### The density, mean nearest-neighbour distance and formation energy of crystals that contain nitrogen

This table gives the density, mean nearest-neighbour distance and formation energy for 19 crystals that contain nitrogen. The values come from calculations with SevenNet-0, done in SevenNet 0.13.0. The mean atomic mass depends only on the formula, not on the calculations.

```
crystal       structure  mean atomic mass (u)  density (g/cm³)  mean nearest-neighbour distance (Å)  formation energy (eV/atom)
MgSiN2             P3m1                    20             2.99                                1.799                      -0.906
Al3In2N5           Immm                    38             5.96                                2.111                      -0.438
Ga2InBN4             Cm                    40             5.99                                1.804                      -0.236
TiNbCN              R3m                    42             6.55                                2.168                      -1.102
InAlN2           Pmn2_1                    42             5.38                                1.968                      -0.625
Nb3N5              Cmcm                    44             5.45                                2.008                      -0.823
GaInN2           Pmc2_1                    53             6.41                                2.025                      -0.194
AlIn3N4            P3m1                    53             6.06                                2.073                      -0.237
RbInCuN2          P-4m2                    58             4.92                                2.344                       0.367
HfTiNb2N4          P2/m                    59             8.94                                2.180                      -1.391
GaIn3N4              Pm                    59             6.53                                2.075                      -0.056
Hf2Ti2NbC3N2       Imm2                    61             9.05                                2.214                      -1.237
ZrHfNbN3           Imm2                    67             9.53                                2.238                      -1.506
In2PN              P3m1                    69             5.45                                2.288                       0.110
Hf2N2O            P-3m1                    80            11.11                                2.164                      -2.139
Ta2NbN3              P3                    83            11.85                                2.104                      -0.956
ZrHf3N4            Cmmm                    85            11.96                                2.261                      -1.771
Ta5N6          P6_3/mcm                    90            13.29                                2.155                      -1.178
TaN               P-62m                    97            14.02                                2.101                      -0.986
```

The table shows an inverse link. A higher density mostly comes with a lower formation energy. GaIn3N4 does not fit the pattern when set beside MgSiN2. Its density is higher (6.53 g/cm³ against 2.99 g/cm³). Its formation energy is higher (-0.056 eV/atom against -0.906 eV/atom). If only the 8 crystals that contain indium are counted, the mean formation energy is -0.164 eV/atom. The other crystals give a mean of -1.272 eV/atom. Compare TiNbCN with GaIn3N4. Their values of density are close, at 6.55 g/cm³ and 6.53 g/cm³. Their values of formation energy are not: -1.102 eV/atom and -0.056 eV/atom. Of all crystals in the table, RbInCuN2 has the highest formation energy, at 0.367 eV/atom. The lowest formation energy belongs to Hf2N2O, at -2.139 eV/atom.